This table lists the density of states near the Fermi level and defect formation energy of 6 point defects in crystals that contain molybdenum. The values were calculated with PBEsol in ABINIT.

```
crystal   crystal structure                                               defect  DOS within 0.4 eV of the Fermi level (states/eV per atom)  defect formation energy (eV)
WMoSi2C4               P3m1  C vacancy (next to 3 Mo and 1 Si), cell of 31 atoms                                                       0.32                          0.70
MoB2                 P6/mmm                         Mo vacancy, cell of 23 atoms                                                       0.45                         −0.61
W2Mo3N5               P-6m2     W-on-Mo antisite (site 1 of 2), cell of 40 atoms                                                       0.54                          0.35
Mo5As4                 I4/m                         As vacancy, cell of 26 atoms                                                       0.58                          2.39
AlPtMo6                Pm-3                         Pt vacancy, cell of 31 atoms                                                       0.75                          4.43
PtMo3                 Pm-3n                         Pt vacancy, cell of 31 atoms                                                       0.95                          3.58
```

Crystals with a higher density of states near the Fermi level tend to have a higher defect formation energy as well. This is a general trend and not a strict rule. The trend does not hold for the Mo vacancy in MoB2 and the C vacancy in WMoSi2C4. The Mo vacancy in MoB2 has a density of states near the Fermi level of 0.45 states/eV per atom, while the C vacancy in WMoSi2C4 has 0.32 states/eV per atom. However, the Mo vacancy in MoB2 has a defect formation energy of −0.61 eV, which is lower than the 0.70 eV of the C vacancy in WMoSi2C4. The Pt vacancy in AlPtMo6 has a defect formation energy of 4.43 eV. This is the highest defect formation energy in the table. The Mo vacancy in MoB2 has the lowest defect formation energy, at −0.61 eV.